## Computed formation energy, effective hole mass and effective electron mass across crystals of space group I-4m2

For 16 crystals of space group I-4m2, the table gives the formation energy, effective hole mass and effective electron mass. These are calculated values, obtained with r2SCAN in the unnamed plane-wave code.

```
crystal      formation energy (eV/atom)  hole mass (mₑ)  electron mass (mₑ)
AlGa2In2Sb5                       -0.23           0.071               0.031
In3AsP2                           -0.38           0.120               0.049
Si4Ge5Sn                           0.05           0.136               0.286
Ga2AgAsSe2                        -0.49           0.140               0.059
MgZn2Hg2Te5                       -0.50           0.191               0.077
AlGa2In2P5                        -0.49           0.245               0.212
Zn3Hg2SeS4                        -0.66           0.280               0.109
Al2CuAsTe2                        -0.48           0.313               0.247
Zn3Cd2SeS4                        -0.89           0.402               0.165
Al2CuAsSe2                        -0.70           0.449               0.208
Mg5Te4S                           -1.15           0.535               0.268
ZnPb2Se2S                         -0.51           0.577               0.533
Al2CuAsS2                         -0.83           0.588               0.327
Mg2Zn2CdS5                        -1.22           0.638               0.237
K5BaSrSb3                         -0.78           0.719               0.208
YNbSiGeO8                         -2.85           2.986               2.651
```

As a rough rule in this set, the larger the effective hole mass, the lower the formation energy, with some pairs breaking the pattern. A case that breaks the pattern is Al2CuAsTe2. Its effective hole mass of 0.313 mₑ is larger than the 0.191 mₑ of MgZn2Hg2Te5, and yet its formation energy, at -0.48 eV/atom, is higher than the -0.50 eV/atom of MgZn2Hg2Te5. There is also an exception in ZnPb2Se2S relative to Zn3Cd2SeS4. Its effective hole mass of 0.577 mₑ is larger than the 0.402 mₑ of Zn3Cd2SeS4, but its formation energy of -0.51 eV/atom is higher than Zn3Cd2SeS4's -0.89 eV/atom.